### Table of calculated mean nearest-neighbour distance and formation energy for crystals of space group P4mm

We calculated the mean nearest-neighbour distance and formation energy of 15 crystals of space group P4mm using PBEsol as implemented in VASP, and the results are collected in the following table. The column of mean atomic masses is derived from the formulas and is not a result of the calculations.

| crystal | mean atomic mass (u) | mean nearest-neighbour distance (Å) | formation energy (eV/atom) |
|---|---|---|---|
| MnFe2Co | 56.4 | 2.4073 | 0.030 |
| Zn2Fe3Co3C2 | 49.9 | 2.0003 | −0.055 |
| Y2ScGaN4 | 43.6 | 2.1602 | −1.395 |
| Fe6CoNi2Pt | 70.6 | 2.4617 | −0.007 |
| TaAl3Ru2 | 77.3 | 2.5731 | −0.535 |
| Fe3PdPt | 93.8 | 2.5800 | −0.068 |
| Ti2Al3NiRu4 | 64.0 | 2.5699 | −0.703 |
| Sr2GaPN4 | 41.5 | 2.0015 | −0.615 |
| FeCo2Ni2Pt3 | 109.5 | 2.5396 | −0.051 |
| NaLiBi2Se4 | 95.5 | 2.7239 | −0.648 |
| Mg2ZnCuS4 | 38.2 | 2.4566 | −0.865 |
| CoNi2RuSi8 | 41.8 | 2.3180 | −0.484 |
| Ba3ZrTi2S9 | 59.2 | 2.5673 | −1.747 |
| CoNiPd2Si4 | 55.4 | 2.3631 | −0.533 |
| CuPtRuMo9 | 101.9 | 2.7341 | 0.103 |

The largest mean nearest-neighbour distance in the table is found for CuPtRuMo9, at 2.7341 Å, and the smallest for Zn2Fe3Co3C2, at 2.0003 Å. A higher mean atomic mass is mostly found in crystals whose mean nearest-neighbour distance is also larger. For Mg2ZnCuS4 and Zn2Fe3Co3C2 the tendency does not hold. With 2.4566 Å, the mean nearest-neighbour distance of Mg2ZnCuS4 is larger than the 2.0003 Å of Zn2Fe3Co3C2, yet its mean atomic mass, 38.2 u, is lower than 49.9 u. A similar mean nearest-neighbour distance, 2.4617 Å for Fe6CoNi2Pt and 2.4566 Å for Mg2ZnCuS4, does not imply a similar mean atomic mass: the values are 70.6 u and 38.2 u.